Below, the table shows the density, mean nearest-neighbour distance and formation energy of 7 crystals of space group Pm, as we calculate them with rev-vdW-DF2 in VASP. The column for mean atomic mass needs no calculation, since the formula alone determines it.

```json
[
  {"crystal": "WMo3Te5Se3", "mean atomic mass (u)": 112.22, "density (g/cm³)": 7.83, "mean nearest-neighbour distance (Å)": 2.62, "formation energy (eV/atom)": -0.358},
  {"crystal": "Sn4Te3Se5", "mean atomic mass (u)": 104.37, "density (g/cm³)": 5.69, "mean nearest-neighbour distance (Å)": 2.78, "formation energy (eV/atom)": -0.200},
  {"crystal": "WMo3Te6S2", "mean atomic mass (u)": 108.45, "density (g/cm³)": 7.63, "mean nearest-neighbour distance (Å)": 2.57, "formation energy (eV/atom)": -0.381},
  {"crystal": "In2BiSbTe6", "mean atomic mass (u)": 132.60, "density (g/cm³)": 6.77, "mean nearest-neighbour distance (Å)": 3.00, "formation energy (eV/atom)": -0.206},
  {"crystal": "Hf2W2Te6SeS", "mean atomic mass (u)": 133.44, "density (g/cm³)": 8.49, "mean nearest-neighbour distance (Å)": 2.67, "formation energy (eV/atom)": -0.466},
  {"crystal": "GeSnTeSe", "mean atomic mass (u)": 99.48, "density (g/cm³)": 5.96, "mean nearest-neighbour distance (Å)": 2.74, "formation energy (eV/atom)": -0.244},
  {"crystal": "Bi2Sb6SeS11", "mean atomic mass (u)": 79.01, "density (g/cm³)": 5.25, "mean nearest-neighbour distance (Å)": 2.72, "formation energy (eV/atom)": -0.376}
]
```

As a rule, the table shows a higher density for crystals whose mean atomic mass is higher. Compared with GeSnTeSe, Sn4Te3Se5 goes against the trend. It has a higher mean atomic mass, 104.37 u instead of 99.48 u, and still its density of 5.69 g/cm³ is lower than the 5.96 g/cm³ of GeSnTeSe. Although its atoms are heavier, Sn4Te3Se5 is less dense than GeSnTeSe because each atom occupies more space (30.5 Å³ compared with 27.7 Å³). Density equals mean atomic mass over volume per atom, so this difference decides the result. The 3 crystals that contain tungsten have a mean density of 7.98 g/cm³, while the others average 5.92 g/cm³. The mean atomic mass is almost the same for In2BiSbTe6 (132.60 u) and Hf2W2Te6SeS (133.44 u). Their densities, 6.77 g/cm³ and 8.49 g/cm³, are clearly different. At 8.49 g/cm³, the density of Hf2W2Te6SeS is the highest density in the table. The lowest density belongs to Bi2Sb6SeS11, with 5.25 g/cm³.